This memo covers 13 point defects in crystals that contain selenium. For each one the table gives maximum gap near the Fermi level and defect formation energy, as calculated with PBEsol in GPAW 26.7.0.

| crystal | crystal structure | defect | max. gap near the Fermi level (eV) | defect formation energy (eV) |
|---|---|---|---|---|
| Sb2Se3 | – | Sb-on-Se antisite (3-fold site), sheet, cell of 35 atoms | 0.47 | 1.8 |
| InSb3Te3Se3 | – | Te-on-Se antisite (site 1 of 3), sheet, cell of 20 atoms | 0.44 | 0.3 |
| Zn2TeSe | R3m | Te vacancy, cell of 27 atoms | 1.12 | 2.6 |
| LaTlSe2 | R-3m | Se-on-Tl antisite, cell of 28 atoms | 1.00 | 3.1 |
| Sb3AsSe3 | R3m | Se-on-Sb antisite, cell of 28 atoms | 0.66 | 0.4 |
| Mg6TeSe3S2 | P3m1 | Mg vacancy (next to 3 Se and 1 Te), cell of 47 atoms | 1.61 | 4.3 |
| Zn6Te3Se2S | Pm | Se interstitial, cell of 25 atoms | 1.02 | 1.6 |
| Zn3SeS2 | P3m1 | S-on-Zn antisite (site 5 of 6), cell of 36 atoms | 1.12 | 3.3 |
| Cd4Se3S | P-43m | S-on-Se antisite, cell of 32 atoms | 0.58 | -0.1 |
| WSeS | – | S-on-Se antisite, sheet, cell of 36 atoms | 1.80 | -0.6 |
| CdPb2SeS2 | P3m1 | S-on-Se antisite, cell of 24 atoms | 0.55 | -0.1 |
| K2Se | I4/mmm | Se vacancy, +1.5% biaxial strain in the (001) plane, cell of 23 atoms | 1.41 | 0.5 |
| Sn3Se4S2 | – | Sn-on-Se antisite (site 2 of 2), sheet, cell of 27 atoms | 0.42 | 1.2 |

Knowing the maximum gap near the Fermi level of a crystal here tells you little about its defect formation energy. Of all the crystals listed, the S-on-Se antisite in WSeS has the largest maximum gap near the Fermi level (1.80 eV) and the Sn-on-Se antisite in Sn3Se4S2 the smallest (0.42 eV). The defects are neutral, and their energies are for atoms exchanged with the pure elements.